Crystals of space group P-6m2 and their computed volume per atom and formation energy

For 11 crystals of space group P-6m2 I ran PBEsol calculations in VASP 6.6.1. The table shows the resulting volume per atom and formation energy. The mean atomic mass column comes straight from the chemical formula, not from the calculations.

| crystal | volume per atom (Å³) | mean atomic mass (u) | formation energy (eV/atom) |
|---|---|---|---|
| Ag6AsN | 16.47 | 92.0 | 0.548 |
| Y2BeAs2Te | 28.71 | 77.4 | -0.796 |
| ZrTiCrC | 14.14 | 50.8 | -0.154 |
| TiMo2N3 | 9.70 | 47.0 | -0.994 |
| Cs6CuAuO2 | 36.62 | 109.0 | -0.596 |
| Sc2MoN2O2 | 11.91 | 35.1 | -1.880 |
| Li2TaNbP2Cl2 | 17.08 | 52.6 | -0.654 |
| Ni3Cu3Sn2 | 13.06 | 75.5 | -0.129 |
| ScTi6Ta | 17.46 | 64.1 | 0.058 |
| Ag2AuSb | 19.19 | 133.6 | 0.119 |
| KIn6Ag4 | 23.20 | 105.4 | -0.098 |

The volume per atom and the mean atomic mass follow each other fairly well: a larger volume per atom mostly means a higher mean atomic mass, with some exceptions. I'd point to Y2BeAs2Te and Ag2AuSb as one exception. The volume per atom is 28.71 Å³ for Y2BeAs2Te and 19.19 Å³ for Ag2AuSb, while the mean atomic mass is 77.4 u for Y2BeAs2Te and 133.6 u for Ag2AuSb, so the mean atomic mass of Y2BeAs2Te is lower despite its larger volume per atom.

Li2TaNbP2Cl2 and Ni3Cu3Sn2 break the trend as well. Li2TaNbP2Cl2 has the larger volume per atom of the two (17.08 Å³ vs. 13.06 Å³), but its mean atomic mass of 52.6 u is lower than the 75.5 u I get for Ni3Cu3Sn2. The volume per atom ranges from 9.70 Å³ for TiMo2N3 up to 36.62 Å³ for Cs6CuAuO2. Taking only the 3 crystals that contain nitrogen, the average volume per atom is 12.69 Å³. The remaining crystals average 21.18 Å³. Whether all of these crystals can be made is not something these calculations show. Some of them exist only on paper.